Crystals that contain scandium, calculated formation energy and band gap

The following table gives formation energy and band gap for 12 crystals that contain scandium. These are calculated values, obtained with VASP 6.6.1 at the r2SCAN level.

| crystal | formation energy (eV/atom) | band gap (eV) |
|---|---|---|
| ScAsS2 (C2/c) | -1.1168 | 0.00 |
| YSc2Ga2InN6 (Cm) | -1.0434 | 1.79 |
| MgSc (CsCl type) | -0.0594 | 0.00 |
| Sc3CoC4 (Immm) | -0.5967 | 0.00 |
| Sc3AlGaN5 (Cmcm) | -1.5517 | 0.76 |
| Y2ScInN4 (Cmme) | -1.5040 | 1.20 |
| Y3Sc2Ga3N8 (Cm) | -1.3475 | 1.83 |
| ScAl2 (cubic Laves) | -0.5436 | 0.00 |
| MgSc2N (P6_3/mmc) | -1.0825 | 0.00 |
| ScP2S4Br (P4/mmm) | -0.5194 | 0.00 |
| ScBiO3 (R3c) | -2.5801 | 3.55 |
| Sc3B5N8 (Cm) | -1.2167 | 2.14 |

Of the crystals listed, MgSc has the highest formation energy (-0.0594 eV/atom) and ScBiO3 the lowest (-2.5801 eV/atom). On the whole, crystals with a higher formation energy have a smaller band gap. This does not hold for every pair. Sc3B5N8 has the higher formation energy (-1.2167 eV/atom against -1.5517 eV/atom for Sc3AlGaN5), yet its band gap is larger: 2.14 eV against 0.76 eV.